### Computed ionisation energy, mean nearest-neighbour distance and minimum direct gap across films that contain fluorine

Here we look at 15 films that contain fluorine. Their ionisation energy, mean nearest-neighbour distance and minimum direct gap were calculated in Quantum ESPRESSO with PBE, and the table below shows the results.

| crystal | crystal structure | film | ionisation energy (eV) | mean nearest-neighbour distance (Å) | minimum direct gap (eV) |
|---|---|---|---|---|---|
| Sr2ZnCdP2F2(100) | – | 8 Å, Cd at the surface | 3.52 | 2.4301 | 0.469 |
| HfAlN2F(11-20) | P-6m2 | 11.6 Å | 4.05 | 1.8763 | 0.594 |
| SrAgSeF(100) | P4/nmm | 10.5 Å | 3.79 | 2.5575 | 0.674 |
| SrZnPF(100) | – | 8 Å, Zn at the surface | 3.87 | 2.3968 | 1.300 |
| Mg2Zn2ClF7(100) | – | 13 Å, Cl at the surface | 6.91 | 2.0591 | 1.475 |
| CdF2(110) | fluorite | 7.7 Å | 7.45 | 2.3112 | 2.964 |
| SnF2(001) | P4_12_12 | 10.6 Å | 5.62 | 2.1155 | 3.260 |
| KCaCO3F(11-20) | P-6m2 | 7.7 Å | 5.68 | 1.7809 | 3.821 |
| BiF3(001) | Pnma | 7.6 Å | 7.71 | 2.2706 | 4.434 |
| Ca2ClF3(11-20) | R3m | 7.8 Å | 6.64 | 2.3002 | 5.131 |
| BaCa2F6(010) | Immm | 11.7 Å | 7.08 | 2.4235 | 5.228 |
| SrPbF4(11-20) | R-3m | 4.2 Å | 6.75 | 2.3468 | 5.301 |
| KAlF4(100) | – | 7 Å, F at the surface | 9.07 | 1.8711 | 6.372 |
| SrCa2F6(110) | Immm | 13.0 Å | 7.86 | 2.3950 | 6.506 |
| CaF2(111) | fluorite | 15.7 Å | 8.06 | 2.3761 | 6.875 |

- If you plot the ionisation energy against the minimum direct gap, most points follow a rising trend, so a larger minimum direct gap usually means a higher ionisation energy.
- You can see an exception in Ca2ClF3(11-20) and CdF2(110): Ca2ClF3(11-20) has the larger minimum direct gap of the two, 5.131 eV compared with 2.964 eV, and still its ionisation energy (6.64 eV) is lower than that of CdF2(110) (7.45 eV).
- The minimum direct gap is largest for CaF2(111), at 6.875 eV, and smallest for Sr2ZnCdP2F2(100), at 0.469 eV.